**Crystals of space group Pnma: band gap, effective electron mass, mean nearest-neighbour distance and effective hole mass**

Using VASP 6.6.1 with PBEsol, the band gap, effective electron mass, mean nearest-neighbour distance and effective hole mass were calculated for 10 crystals of space group Pnma. The table shows the results.

| crystal | band gap (eV) | electron mass (mₑ) | mean nearest-neighbour distance (Å) | hole mass (mₑ) |
|---|---|---|---|---|
| Ca2SiO4 | 4.2 | 0.5 | 1.833 | 3.57 |
| KTaO3 | 1.7 | 0.9 | 2.074 | 1.53 |
| LaLuO3 | 4.2 | 1.9 | 2.229 | 1.10 |
| CaF2 | 7.7 | 0.5 | 2.303 | 2.15 |
| LiAgS | 1.7 | 0.3 | 2.386 | 1.19 |
| Ca3AsN | 0.8 | 0.3 | 2.511 | 0.25 |
| BaH2 | 2.5 | 0.6 | 2.639 | 1.02 |
| Sr3AsN | 0.7 | 0.1 | 2.691 | 0.42 |
| Na2S | 2.1 | 0.2 | 2.768 | 0.72 |
| K2S | 2.3 | 0.3 | 3.119 | 1.89 |

- In most cases, a crystal with a larger effective electron mass has a smaller mean nearest-neighbour distance.
- Against this tendency, LaLuO3 has a larger effective electron mass than Ca2SiO4 (1.9 mₑ against 0.5 mₑ) and still a larger mean nearest-neighbour distance (2.229 Å against 1.833 Å).
- K2S has the largest mean nearest-neighbour distance in the table, 3.119 Å, and Ca2SiO4 the smallest, 1.833 Å.